Listed below are 11 crystals that contain oxygen together with their band gaps, as calculated with PBEsol using GPAW. The crystal structures used in these calculations had previously been relaxed with PBE. The column with the mean atomic mass is derived from the formula and not from any calculation.

```
crystal     structure  band gap (eV)  mean atomic mass (u)
Ba2TiRuO6       Fm-3m           0.00                    52
ZrFePb2O6       Fm-3m           0.00                    66
Nb3VO8           Cmmm           0.00                    38
SrCaTiFeO6      F-43m           0.00                    33
KLaSn2O6         Pmm2           1.09                    51
CaBi2O4          Imma           1.60                    75
ScPb2BiO6       Fm-3m           1.80                    76
LaScAl2O6      P4/mmm           1.93                    33
SrTiO3           Amm2           2.00                    37
YNbSi2O8        I-4m2           2.58                    30
BaCaHf2O6      P4/mmm           3.52                    63
```

Knowing the band gap of a crystal in this table gives no clear indication of its mean atomic mass. Whether each of these crystals can actually be made is not established by such calculations. Some are known only on paper.